For 6 crystals of space group I4/mmm that contain nitrogen, the density, formation energy and mean nearest-neighbour distance were calculated with LDA, using Quantum ESPRESSO 7.5. The values are collected below. The column for mean atomic mass is taken from the formula alone.

| crystal | density (g/cm³) | mean atomic mass (u) | formation energy (eV/atom) | mean nearest-neighbour distance (Å) |
|---|---|---|---|---|
| ZrTi4N5 | 6.0 | 35 | -2.142 | 2.07 |
| Li2GeN2 | 2.8 | 23 | -0.300 | 1.82 |
| Li2SiN2 | 1.8 | 14 | -0.568 | 1.76 |
| Ti2Ta2P3N | 8.3 | 71 | -0.907 | 2.25 |
| Li2CN2 | 1.6 | 11 | -0.848 | 1.54 |
| YAl3N4 | 4.7 | 28 | -1.407 | 2.01 |

The mean nearest-neighbour distance ranges from 1.54 Å for Li2CN2 up to 2.25 Å for Ti2Ta2P3N. Here the mean atomic mass and the mean nearest-neighbour distance give the same ranking, with no crystal out of place. For Li2CN2 1.54 Å, Li2SiN2 1.76 Å, Li2GeN2 1.82 Å, where one element moves down its group, the mean nearest-neighbour distance goes up at each step.